We calculated the maximum atomic spin moment and maximum gap near the Fermi level of 7 point defects in crystals that contain aluminium with PBEsol. The calculations used GPAW 26.7.0. The table gives the results. The structures come from an earlier relaxation with PBE.

| crystal | crystal structure | defect | max. spin moment of an atom (μB) | max. gap near the Fermi level (eV) |
|---|---|---|---|---|
| Al3InO6 | R3 | 16.7% N | 0.27 | 2.162 |
| Al2O3 | R-3 | 6.25% Ge | 0.28 | 3.143 |
| Al3GaO6 | R-3 | Pb-doped, cell of 40 atoms | 0.24 | 2.083 |
| Al2GaP3 | Cm | Al vacancy (site 4 of 4), cell of 23 atoms | 0.18 | 1.329 |
| ScAlO3 | Cm | 16.7% Ti | 0.54 | 2.852 |
| AlGa4P5 | Cm | P interstitial, cell of 31 atoms | 0.11 | 0.673 |
| GaAlN2 | P3m1 | Pb-doped, cell of 36 atoms | 0.13 | 1.454 |

The maximum atomic spin moment ranges from 0.11 μB for the P interstitial in AlGa4P5 to 0.54 μB for ScAlO3 with 16.7% Ti. Maximum atomic spin moment and maximum gap near the Fermi level mostly rise together. A larger maximum atomic spin moment usually comes with a larger maximum gap near the Fermi level. Compare the Al vacancy in Al2GaP3 with Pb-doped GaAlN2. The maximum atomic spin moment of the Al vacancy in Al2GaP3 is larger, at 0.18 μB against 0.13 μB. But its maximum gap near the Fermi level is smaller, at 1.329 eV against 1.454 eV.